Below are calculated mean nearest-neighbour distance, band gap and minimum optical phonon frequency for 12 crystals that contain sulfur. The values come from WC calculations run in SIESTA. The mean atomic mass is not a result of the calculations. It follows from the formula.

```
crystal    structure  mean nearest-neighbour distance (Å)  band gap (eV)  min. optical phonon at Γ (cm⁻¹)  mean atomic mass (u)
VCu3S4         P-43m                               2.2423            1.1                               88                 46.23
KYS2            R-3m                               2.8455            2.1                              111                 48.03
GaCuS2          P3m1                               2.2892            0.0                               59                 49.35
MgCdS2           R3m                               2.4848            1.9                               63                 50.21
Ge2SnS3         Immm                               2.7083            0.0                             -108                 60.02
RbLaS2          R-3m                               3.0132            2.4                               72                 72.12
InS             Pnnm                               2.5466            0.5                               38                 73.44
ZnAu2SiS4        I-4                               2.2635            0.7                              -35                 76.96
Sn2SeS        P4/mmm                               2.9509            0.0                              -56                 87.11
Sn2SeS          P3m1                               2.8203            0.0                               47                 87.11
Bi2SO2        I4/mmm                               2.5038            0.7                               62                 96.40
Sn4TeSe2S       Pmm2                               2.9345            0.0                              -62                 99.06
```

The minimum optical phonon frequency ranges from -108 cm⁻¹ for Ge2SnS3 to 111 cm⁻¹ for KYS2. Across the table, band gap and minimum optical phonon frequency largely rise together. ZnAu2SiS4 has a larger band gap than GaCuS2, 0.7 eV against 0.0 eV, but a lower minimum optical phonon frequency, -35 cm⁻¹ against 59 cm⁻¹. This runs against the trend. The 4 crystals that contain tin have a mean minimum optical phonon frequency of -45 cm⁻¹. For the others, the mean is 57 cm⁻¹. Phonon table: negative frequencies are imaginary and show that the structure is not stable in this form.